**Calculated work function and density of states near the Fermi level of films with (100) faces**

Here are 14 films with (100) faces, each with its work function and density of states near the Fermi level as calculated using LDA in SIESTA. The structures used here come from an earlier relaxation with PBE, a different method from the one used for the values.

```
crystal        crystal structure    film  work function (eV)  DOS within 0.2 eV of the Fermi level (states/eV per atom)
NaMnP(100)                P4/nmm   3.8 Å                 2.7                                                      0.636
Li9Al4(100)                  P-1   8.7 Å                 3.2                                                      0.437
MgW(100)                    Cmmm  11.8 Å                 3.3                                                      0.774
ScZr3Si4(100)               Imm2   7.6 Å                 3.8                                                      0.686
AuSn2(100)                  Pbca   7.1 Å                 4.2                                                      0.460
AlNiCu(100)                 Imm2   5.5 Å                 4.3                                                      0.560
Ga3Co(100)              P4_2/mnm   6.3 Å                 4.3                                                      0.806
Mo3B2(100)                P4/mbm  12.0 Å                 4.4                                                      0.559
FeCoNi(100)                 I4mm   5.0 Å                 4.4                                                      1.313
TiNiSi(100)                 Pnma   6.2 Å                 4.6                                                      0.846
NiIrSi2(100)              Pmn2_1   3.5 Å                 4.6                                                      0.715
Rh4Ru3(100)                 C2/m   8.9 Å                 4.8                                                      1.402
NbNi3(100)                  Pmmn   4.3 Å                 4.9                                                      0.828
Hf3WO8(100)                 Cmmm   3.4 Å                 6.5                                                      1.012
```

The density of states near the Fermi level spans the range from 0.437 states/eV per atom for Li9Al4(100) to 1.402 states/eV per atom for Rh4Ru3(100). The density of states near the Fermi level and the work function move together for most of these crystals, a higher density of states near the Fermi level generally coming with a larger work function. The comparison of MgW(100) with Mo3B2(100) goes against the trend. With 0.774 states/eV per atom to 0.559 states/eV per atom, MgW(100) has the higher density of states near the Fermi level, but with 3.3 eV to 4.4 eV, its work function is the smaller of the two.